### Computed substitution energy, change in volume per atom and distance to the site's neighbours for a set of silver-doped crystals that contain palladium

Calculations with PET-OMAD-S in UPET provide the substitution energy, change in volume per atom and distance to the site's neighbours of 6 silver-doped crystals that contain palladium, which are set out in the table below.

```
crystal     crystal structure                      defect  substitution energy (eV)  change in volume (%)  mean distance to neighbours (Å)
Pd                        fcc  Ag-doped, cell of 27 atoms                     0.046                   0.4                             2.75
PdIr2                  I4/mmm  Ag-doped, cell of 27 atoms                     1.114                   0.5                             2.73
Li2ZnPd4Sn               R-3m  Ag-doped, cell of 32 atoms                     1.133                   1.2                             2.72
GaNiPdAs               Pmn2_1  Ag-doped, cell of 32 atoms                     1.431                   0.8                             2.71
V3Pd                    Pm-3n  Ag-doped, cell of 32 atoms                     1.748                   0.4                             2.68
PdPtSi           half-Heusler  Ag-doped, cell of 24 atoms                     1.643                   0.9                             2.51
```

Broadly speaking, the substitution energy falls as the distance to the site's neighbours rises in this set, so that crystals with a larger distance to the site's neighbours mostly show a lower substitution energy. An exception can be seen in Ag-doped V3Pd compared with Ag-doped PdPtSi, since Ag-doped V3Pd has a larger distance to the site's neighbours (2.68 Å as opposed to 2.51 Å) but a higher substitution energy (1.748 eV as opposed to 1.643 eV). Within this set, Ag-doped Pd has the largest distance to the site's neighbours, at 2.75 Å, whereas Ag-doped PdPtSi has the smallest distance to the site's neighbours, at 2.51 Å. All defects are treated as neutral, with their energies given for the exchange of atoms with the pure elements.